# Computed mean nearest-neighbour distance and elastic constant C44 for crystals of space group P4/mmm

In this table, 13 crystals of space group P4/mmm appear with their mean nearest-neighbour distance and elastic constant C44. None of the numbers were measured. All were calculated with MACE-MPA-0 in MACE.

| crystal | mean nearest-neighbour distance (Å) | C44 (GPa) |
|---|---|---|
| Fe2Ni9Pt | 2.51 | 128 |
| HfNbCN | 2.26 | 123 |
| Fe6Pd5Pt | 2.69 | 97 |
| MgNbC2 | 2.23 | 75 |
| Nb2PtRu | 2.80 | 71 |
| HfTiZnPd | 2.79 | 58 |
| Sr2ZrOsO6 | 2.20 | 55 |
| Ti2NiRh | 2.63 | 54 |
| Al2Pt | 2.58 | 40 |
| YCd4SbS4 | 2.75 | 13 |
| Y2PBr3 | 2.82 | 11 |
| K6BiAs | 3.61 | 11 |
| TaCrN2 | 2.12 | 6 |

No clear connection between mean nearest-neighbour distance and elastic constant C44 can be seen in these data. Similar mean nearest-neighbour distance (2.80 Å for Nb2PtRu, 2.82 Å for Y2PBr3) goes here with a clearly different elastic constant C44 (71 GPa and 11 GPa).